VASP 6.6.1 was used with PBEsol+SOC to calculate the maximum atomic orbital moment and gap between filled and empty levels of the 7 point defects in crystals that contain nitrogen tabulated below. Structures were taken as relaxed with HSE06 prior to the calculations reported here.

```
crystal       crystal structure                                      defect  max. orbital moment of an atom (μB)  gap between filled and empty levels (eV)
SiGe4SnN8                   I-4                Ge vacancy, cell of 27 atoms                                0.002                                       0.0
Si3Sn3N8                     C2  Sn vacancy (site 2 of 2), cell of 27 atoms                                0.003                                       0.0
SiN2                       Pa-3                  Rh-doped, cell of 48 atoms                                0.003                                       0.1
PdN2O6                        –          N vacancy, sheet, cell of 35 atoms                                0.005                                       0.9
LiH3C3N3ClO3                R3m                 H vacancy, cell of 27 atoms                                0.010                                       0.8
Si2N2O                   Cmc2_1                  Nb-doped, cell of 40 atoms                                0.027                                       0.4
Si3N4                      P31c                  Mg-doped, cell of 28 atoms                                0.000                                       0.0
```

On the whole, maximum atomic orbital moment and gap between filled and empty levels rise together: where the maximum atomic orbital moment is larger, the gap between filled and empty levels tends to be larger as well. The trend does not hold for Nb-doped Si2N2O and the N vacancy in PdN2O6. Although Nb-doped Si2N2O has the larger maximum atomic orbital moment of the two (0.027 μB versus 0.005 μB), its gap between filled and empty levels of 0.4 eV is smaller than that of the N vacancy in PdN2O6 (0.9 eV). Taking only the 3 crystals that contain oxygen, the mean maximum atomic orbital moment comes to 0.014 μB. The other crystals give a mean of 0.002 μB. The largest maximum atomic orbital moment in the table belongs to Nb-doped Si2N2O (0.027 μB), and the smallest to Mg-doped Si3N4 (0.000 μB).